Listed: 9 crystals that contain tin, with their density, mean nearest-neighbour distance and minimum direct gap from PBE+D3(BJ) calculations in the unnamed plane-wave code. No calculation is needed for the mean atomic mass, which follows from the formula.

```
crystal   structure  density (g/cm³)  mean nearest-neighbour distance (Å)  mean atomic mass (u)  minimum direct gap (eV)
GeSnSe3S         Cm             5.52                                2.545                    77                     0.45
ZnSnSe2         R3m             5.30                                2.561                    86                     0.55
Sn3Se4S2       C2/m             5.52                                2.649                    82                     0.96
Sn2SeS3          Cm             4.89                                2.606                    69                     1.19
SnS2          Fd-3m             4.37                                2.581                    61                     1.20
SiSnS4        P-4m2             3.32                                2.295                    46                     1.46
SnS2          I-42d             3.81                                2.424                    61                     1.60
MgSnO2         Imma             4.43                                2.058                    44                     1.80
SnCl4          C2/c             3.14                                2.414                    52                     2.20
```

In most cases, the crystal with the larger mean nearest-neighbour distance also has the higher mean atomic mass. An exception: the mean nearest-neighbour distance of Sn2SeS3 is larger than that of ZnSnSe2 (2.606 Å against 2.561 Å), but its mean atomic mass is lower (69 u against 86 u). ZnSnSe2 and SnS2 (Fd-3m): mean nearest-neighbour distance 2.561 Å and 2.581 Å, mean atomic mass 86 u and 61 u. Almost equal in the one, clearly apart in the other. Sn3Se4S2 has the largest mean nearest-neighbour distance in the table, 2.649 Å, and MgSnO2 the smallest, 2.058 Å.